## Table of formation energy, density, density of states near the Fermi level and volume per atom for crystals of three elements

For 13 crystals of three elements, the formation energy, density, density of states near the Fermi level and volume per atom were calculated with r2SCAN using the unnamed plane-wave code, and the results are given below.

```
crystal   structure  formation energy (eV/atom)  density (g/cm³)  DOS within 0.2 eV of the Fermi level (states/eV per atom)  volume per atom (Å³)
MgPd2Pt5     I4/mmm                     -0.3517            16.66                                                      0.945                  15.1
LaRuSi       P4/nmm                     -0.8513             6.86                                                      0.699                  21.6
TiAl2W       P4/mmm                     -0.1741             7.61                                                      0.638                  15.6
LiNi2Sn     Heusler                     -0.2213             7.69                                                      0.597                  13.1
TiCuO2          R3m                     -1.8935             5.92                                                      0.494                  10.1
Al4Ni5Cu     P4/mmm                     -0.5461             6.69                                                      0.447                  11.5
Ti2GaN          R3m                     -1.3055             5.77                                                      0.437                  12.9
ZnPtSn8        C222                     -0.0134             8.12                                                      0.403                  24.7
ScPS2          C2/c                     -1.0053             2.92                                                      0.396                  19.9
LaGeSn        I-4m2                     -0.6615             6.65                                                      0.388                  27.5
Ti2CN          R-3m                     -1.5354             5.16                                                      0.321                   9.8
Sr2VO4       I4/mmm                     -3.0462             5.27                                                      0.280                  13.1
Cu2PdH2      I4/mmm                      0.0691             8.87                                                      0.215                   8.8
```

A tendency is seen for the density to be higher where the formation energy is higher. One deviation is found for ScPS2 and TiCuO2. The formation energy is -1.0053 eV/atom for ScPS2 and -1.8935 eV/atom for TiCuO2, while the density is 2.92 g/cm³ and 5.92 g/cm³, so the density of ScPS2 is lower despite its higher formation energy. The average formation energy differs between the 3 crystals that contain tin (-0.2987 eV/atom) and the rest of the table (-1.0640 eV/atom). The highest formation energy in the table is found for Cu2PdH2 (0.0691 eV/atom), the lowest for Sr2VO4 (-3.0462 eV/atom).